# Computed density, minimum direct gap and lattice parameter a for a set of crystals of space group Pnma

Using GPAW 26.7.0 at the r2SCAN+D3(BJ) level, we calculated the density, minimum direct gap and lattice parameter a of 10 crystals of space group Pnma. The results are tabulated below. The mean atomic mass in the table is not a calculated result but follows directly from the chemical formula.

| crystal | density (g/cm³) | minimum direct gap (eV) | mean atomic mass (u) | a (Å) |
|---|---|---|---|---|
| BiSI | 6.56 | 2.1 | 122.65 | 8.600 |
| BiSCl | 5.97 | 2.2 | 92.16 | 7.809 |
| ScHO2 | 3.31 | 5.3 | 19.49 | 10.274 |
| SeC | 2.85 | 2.6 | 45.49 | 7.992 |
| BaCl2 | 3.96 | 5.5 | 69.41 | 7.844 |
| SbSeI | 5.66 | 1.7 | 109.21 | 8.839 |
| AsSI | 4.71 | 1.8 | 77.96 | 8.510 |
| BaI2 | 5.10 | 3.8 | 130.38 | 8.929 |
| BiSeI | 6.93 | 1.9 | 138.28 | 8.800 |
| SbSI | 5.16 | 2.0 | 93.57 | 8.639 |

BiSeI tops the table for density with 6.93 g/cm³, while SeC comes last with 2.85 g/cm³. The mean atomic mass and the density broadly move together: crystals with a higher mean atomic mass mostly show a higher density. BaI2 and BiSCl go against this tendency. BaI2 has the higher mean atomic mass (130.38 u against 92.16 u), yet its density is lower (5.10 g/cm³ against 5.97 g/cm³). Since the atoms of BaI2 take up more room (42.4 Å³ per atom against 25.7 Å³ for BiSCl), BaI2 ends up less dense than BiSCl, even with heavier atoms. For the 3 entries that contain bismuth, the mean density comes to 6.49 g/cm³. For all other entries it is 4.39 g/cm³.